## Table of formation energies for crystals of space group Pm

In this experiment 20 crystals of space group Pm were calculated with PBEsol in GPAW, and their formation energies are set out below. The column of mean atomic mass derives from the formula alone, not from the calculations.

```
crystal	mean atomic mass (u)	formation energy (eV/atom)
LaY3Sc4O12	38.9	-3.629
La3YSc4O12	43.9	-3.609
Si5Ge5C2	44.0	0.371
KAuH2O2	45.0	-0.768
Ti5NiPd2Si8	46.0	-0.618
Si5Ge4SnC2	47.8	0.243
CoNi6IrSi8	51.7	-0.607
GeSn2N4	52.3	0.127
VCo8Si2Ge	54.3	-0.362
Co3NiSi2Ge2	54.6	-0.463
Mg2Zn2Se3S	56.0	-0.978
Ge3SnS4	58.1	-0.326
Ni8SiGe7	62.9	-0.401
HfWO5	63.2	-2.636
Ti2PdPtSi4	63.7	-0.562
GaSbAs2	85.3	0.024
Pd3PtSi2Ge2	89.5	-0.583
ZrHf3Si2Ge2	103.5	-0.835
Pt4Si3Ge3	108.2	-0.501
Si2Pb9C5	123.8	0.791
```

Between mean atomic mass and formation energy the table reveals no consistent trend. Similar values of mean atomic mass need not imply similar values of formation energy: La3YSc4O12 and Si5Ge5C2 have 43.9 u and 44.0 u, but −3.609 eV/atom and 0.371 eV/atom. The 4 crystals that contain oxygen have a mean formation energy of −2.660 eV/atom, the remainder one of −0.292 eV/atom.